Values: maximum atomic spin moment and gap between filled and empty levels of 19 copper-doped crystals that contain oxygen, obtained from r2SCAN calculations run in the unnamed code.

| crystal | crystal structure | defect | max. spin moment of an atom (μB) | gap between filled and empty levels (eV) |
|---|---|---|---|---|
| BiFeO3 | R3c | Cu-doped, cell of 40 atoms | 3.88 | 0.74 |
| NiMoO4 | P2/c | Cu-doped, cell of 24 atoms | 1.65 | 0.39 |
| NiO | R-3m | Cu-doped, cell of 28 atoms | 1.57 | 0.00 |
| GeO2 | P4_12_12 | Cu-doped, cell of 24 atoms | 1.11 | 0.73 |
| HfSiO4 | I4_1/amd | Cu-doped, cell of 48 atoms | 1.05 | 0.00 |
| In2O3 | R-3c | Cu-doped, cell of 30 atoms | 1.00 | 1.25 |
| MgPbO3 | R3c | Cu-doped, cell of 40 atoms | 0.77 | 0.00 |
| MgTa2O6 | P4_2/mnm | Cu-doped, cell of 36 atoms | 0.71 | 0.84 |
| ZnMoO4 | P2/c | Cu-doped, cell of 24 atoms | 0.70 | 0.59 |
| MgGeO3 | R-3 | Cu-doped, cell of 40 atoms | 0.68 | 0.00 |
| MgZnSn2O6 | R3 | Cu-doped, cell of 40 atoms | 0.68 | 0.00 |
| Mg3ZnO4 | P2/m | Cu-doped, cell of 32 atoms | 0.66 | 0.73 |
| MgZn4O5 | I4/mmm | Cu-doped, cell of 50 atoms | 0.66 | 0.69 |
| MgZn5O6 | Cm | Cu-doped, cell of 36 atoms | 0.66 | 0.50 |
| MgZnO2 | Cm | Cu-doped, cell of 32 atoms | 0.66 | 0.55 |
| Mg2Zn5O7 | R3m | Cu-doped, cell of 42 atoms | 0.66 | 0.35 |
| ZnAg2SiO4 | Pc | Cu-doped, cell of 32 atoms | 0.65 | 0.73 |
| ZnCd3O4 | P-43m | Cu-doped, cell of 32 atoms | 0.64 | 0.00 |
| TiO2 | I4_1/amd | Cu-doped, cell of 54 atoms | 0.51 | 0.44 |

These data show no clear trend of gap between filled and empty levels with maximum atomic spin moment. With maximum atomic spin moment 0.65 μB for Cu-doped ZnAg2SiO4 and 0.64 μB for Cu-doped ZnCd3O4, the two are close, yet their gaps between filled and empty levels differ clearly: 0.73 eV against 0.00 eV.